Calculated minimum direct gap and ionisation energy for films that contain tin

This table gives calculated minimum direct gap and ionisation energy of 7 films that contain tin. The calculations were done with PBE in CP2K.

| crystal | crystal structure | film | minimum direct gap (eV) | ionisation energy (eV) |
|---|---|---|---|---|
| HfSnO4(100) | P-42_1m | 9.7 Å | 2.4 | 7.8 |
| SnS2(110) | I-42d | 15.2 Å | 1.5 | 6.6 |
| CdSnTe3(11-20) | R3m | 4.4 Å | 1.2 | 5.0 |
| SnO2(010) | Pbcn | 5.8 Å | 1.1 | 7.5 |
| Si2Ge3Sn(100) | I-4m2 | 6.1 Å, H-capped | 1.1 | 4.2 |
| Ge2SnTe2Se(11-20) | P3m1 | 6.3 Å | 0.9 | 5.0 |
| K2Sn2SbAs(11-20) | P3m1 | 6.5 Å | 0.5 | 3.4 |

The minimum direct gap ranges from 0.5 eV for K2Sn2SbAs(11-20) to 2.4 eV for HfSnO4(100). For most crystals, the higher the ionisation energy, the larger the minimum direct gap. The trend does not always hold. SnO2(010) has a higher ionisation energy than CdSnTe3(11-20) (7.5 eV against 5.0 eV), yet its minimum direct gap is smaller: 1.1 eV compared with 1.2 eV.